## Crystals with the Heusler structure: minimum optical phonon frequency and lattice parameter a

For 7 crystals with the Heusler structure I calculated the minimum optical phonon frequency and lattice parameter a with SevenNet-0, using SevenNet, and collected the results in the table below.

| crystal | min. optical phonon at Γ (cm⁻¹) | a (Å) |
|---|---|---|
| RbTl2Bi | 44.44 | 8.28 |
| LiSc2Rh | 45.66 | 6.58 |
| LiSc2Ir | 73.43 | 6.55 |
| LiSc2Ru | 51.46 | 6.55 |
| LiIn2Ru | 94.16 | 6.54 |
| LiSc2Co | 72.96 | 6.47 |
| MnCo2Ge | 86.60 | 5.73 |

The minimum optical phonon frequency ranges from 44.44 cm⁻¹ for RbTl2Bi up to 94.16 cm⁻¹ for LiIn2Ru. Looking down the columns, crystals with a larger lattice parameter a usually show a lower minimum optical phonon frequency. For LiSc2Ir and LiSc2Co, the lattice parameter a is 6.55 Å and 6.47 Å, and the minimum optical phonon frequency is 73.43 cm⁻¹ and 72.96 cm⁻¹. Here the crystal with the larger lattice parameter a has the higher minimum optical phonon frequency, against the tendency.